This table holds the density and Young's modulus of 12 crystals of space group I4/mmm that contain oxygen, calculated with PBEsol in VASP 6.6.1. The mean atomic mass column comes straight from the formula, not from the calculations.

```
crystal	density (g/cm³)	mean atomic mass (u)	Young's modulus (GPa)
K2Na2I2O	3.1	56.3	18.62
K5NaAu2O2	4.0	64.4	34.49
KNa5Au2O2	4.7	58.0	48.40
Ba4As2O	5.2	102.2	59.01
Ca4Bi2O	5.5	84.9	77.79
Ba3In2Cl2O5	5.9	66.0	86.23
Na2HgO2	6.0	55.7	58.82
Ba2ZrO4	6.1	61.4	153.86
Ba4Bi2O	6.4	140.5	51.79
Mg2HgO3	7.2	49.5	135.79
Sr2WO4	7.2	60.4	186.45
Zr2HfO6	7.8	50.8	299.52
```

As a rule in this table, a higher density goes together with a higher Young's modulus. An exception is Ba4Bi2O: its density is higher than that of Ca4Bi2O (6.4 g/cm³ against 5.5 g/cm³), yet its Young's modulus is lower (51.79 GPa against 77.79 GPa). I get the highest Young's modulus for Zr2HfO6, at 299.52 GPa, and the lowest Young's modulus for K2Na2I2O, at 18.62 GPa. I split the table: the 4 crystals that contain sodium average 40.08 GPa in Young's modulus, the remaining ones 131.31 GPa.